Computed maximum lasting d-shell moment, maximum instantaneous d-shell moment and quasiparticle mass enhancement of crystals of space group I4/mcm

Here you will find calculated values of the maximum lasting d-shell moment, maximum instantaneous d-shell moment and quasiparticle mass enhancement for 10 crystals of space group I4/mcm. The calculations were done with PBEsol+DMFT in w2dynamics 1.1.5 on the bands of Quantum ESPRESSO 7.5. All crystal structures in this set come from an earlier relaxation with r2SCAN. The calculations assume a paramagnet at 600 K.

```json
[
  {"crystal": "VMo4Si2Ge", "max. lasting moment of a d shell (μB)": 0.19, "max. instantaneous moment of a d shell (μB)": 1.85, "mass enhancement": 1.15},
  {"crystal": "VCdO3", "max. lasting moment of a d shell (μB)": 0.51, "max. instantaneous moment of a d shell (μB)": 1.58, "mass enhancement": 1.80},
  {"crystal": "Al5Co", "max. lasting moment of a d shell (μB)": 0.03, "max. instantaneous moment of a d shell (μB)": 1.32, "mass enhancement": 1.06},
  {"crystal": "Co2B", "max. lasting moment of a d shell (μB)": 0.46, "max. instantaneous moment of a d shell (μB)": 1.49, "mass enhancement": 1.77},
  {"crystal": "Ti2Ni", "max. lasting moment of a d shell (μB)": 0.25, "max. instantaneous moment of a d shell (μB)": 1.68, "mass enhancement": 1.25},
  {"crystal": "FeSn2", "max. lasting moment of a d shell (μB)": 1.47, "max. instantaneous moment of a d shell (μB)": 2.16, "mass enhancement": 3.99},
  {"crystal": "Hf2Ni", "max. lasting moment of a d shell (μB)": 0.03, "max. instantaneous moment of a d shell (μB)": 1.04, "mass enhancement": 1.04},
  {"crystal": "Mn2Al", "max. lasting moment of a d shell (μB)": 0.74, "max. instantaneous moment of a d shell (μB)": 2.15, "mass enhancement": 1.86},
  {"crystal": "Zr2Ni", "max. lasting moment of a d shell (μB)": 0.03, "max. instantaneous moment of a d shell (μB)": 1.04, "mass enhancement": 1.05},
  {"crystal": "Mn2P", "max. lasting moment of a d shell (μB)": 0.75, "max. instantaneous moment of a d shell (μB)": 2.08, "mass enhancement": 1.88}
]
```

Among the crystals, 3 contain nickel. Their mean maximum lasting d-shell moment is 0.10 μB, compared with 0.59 μB for the others. As a general tendency, the quasiparticle mass enhancement is larger where the maximum lasting d-shell moment is larger.